The table lists 8 crystals of space group R-3c that contain oxygen with their lattice parameter a, density, band gap and effective electron mass, calculated with MS2 in VASP.

```
crystal  a (Å)  density (g/cm³)  band gap (eV)  electron mass (mₑ)
Al2O3     4.76            3.994          6.746                0.38
Ga2O3     4.98            6.473          3.023                0.22
Sc2O3     5.36            3.868          4.627                1.72
In2O3     5.52            7.197          1.371                0.16
LaScO3    5.77            5.779          4.555                1.16
Y2O3      5.77            5.182          4.740                0.49
LaLuO3    5.94            8.211          4.177                4.18
LaYO3     6.03            5.978          4.728                1.12
```

The band gap ranges from 1.371 eV for In2O3 to 6.746 eV for Al2O3. A tendency is seen for the density to be lower in crystals whose band gap is larger.

Against the tendency, the density of Y2O3 is higher than that of Sc2O3 (5.182 g/cm³ against 3.868 g/cm³), although Y2O3 has the larger band gap (4.740 eV against 4.627 eV). Similar band gap, different density: Sc2O3 has 4.627 eV and 3.868 g/cm³, LaScO3 has 4.555 eV and 5.779 g/cm³.